Below are 8 crystals of space group R-3m. For each one, LAMMPS calculations at the EAM level give the elastic constant C11, elastic constant C13 and mean nearest-neighbour distance shown.

```
crystal   C11 (GPa)  C13 (GPa)  mean nearest-neighbour distance (Å)
Co5Cu3          269         91                               2.5203
Ag5Pt3          277        121                               2.7776
CoCu2Ag         177         86                               2.5614
Fe3Pd2          250         98                               2.6026
CoNi3Pd4        250        113                               2.6378
Ta3Mo2          339        146                               2.7603
Fe3Ni4Pt        290        100                               2.5148
Fe5Cu3          208         74                               2.5593
```

- The mean nearest-neighbour distance ranges from 2.5148 Å for Fe3Ni4Pt up to 2.7776 Å for Ag5Pt3.
- You can see a tendency for the mean nearest-neighbour distance to be larger where the elastic constant C13 is higher.
- Compare Fe3Ni4Pt and CoCu2Ag: the elastic constant C13 is 100 GPa for Fe3Ni4Pt and 86 GPa for CoCu2Ag, while the mean nearest-neighbour distance is 2.5148 Å and 2.5614 Å. So Fe3Ni4Pt has the higher elastic constant C13 but a smaller mean nearest-neighbour distance.